### Calculated minimum direct gap, ionisation energy and electron affinity of films that contain sulfur

The table lists the minimum direct gap, ionisation energy and electron affinity of 10 films that contain sulfur. All values were calculated with LDA in Quantum ESPRESSO 7.5. Before these calculations, each structure had been relaxed with PBE.

```
crystal	crystal structure	film	minimum direct gap (eV)	ionisation energy (eV)	electron affinity (eV)
Li4SeS(11-20)	R-3m	4.2 Å	3.2	5.4	2.3
Mg2SeS(11-20)	R3m	8.3 Å	2.8	6.5	3.7
ZnCd2Te2S(010)	Cm	4.4 Å	2.0	5.8	3.8
Ba2SO(11-20)	P3m1	6.9 Å	2.0	4.0	2.1
Cd2SeS(11-20)	R3m	4.3 Å	1.9	6.1	4.2
CdS(11-20)	–	8 Å, S at the surface	1.6	6.3	4.7
AgGaS2(110)	I-42d	8.2 Å	1.5	6.2	4.7
Pb2SeS(11-20)	R-3m	8.6 Å	1.2	5.0	3.8
Hg2SeS(11-20)	P3m1	8.7 Å	0.8	5.8	5.1
PdPtS2(100)	–	9 Å, S at the surface	0.4	5.7	5.6
```

- Where the minimum direct gap is larger, the electron affinity is mostly smaller.
- Compare CdS(11-20) with Pb2SeS(11-20). The minimum direct gap of CdS(11-20) is larger, at 1.6 eV versus 1.2 eV. Its electron affinity, at 4.7 eV versus 3.8 eV, is larger all the same.
- Li4SeS(11-20) has the largest minimum direct gap in the table, at 3.2 eV. PdPtS2(100) has the smallest, at 0.4 eV.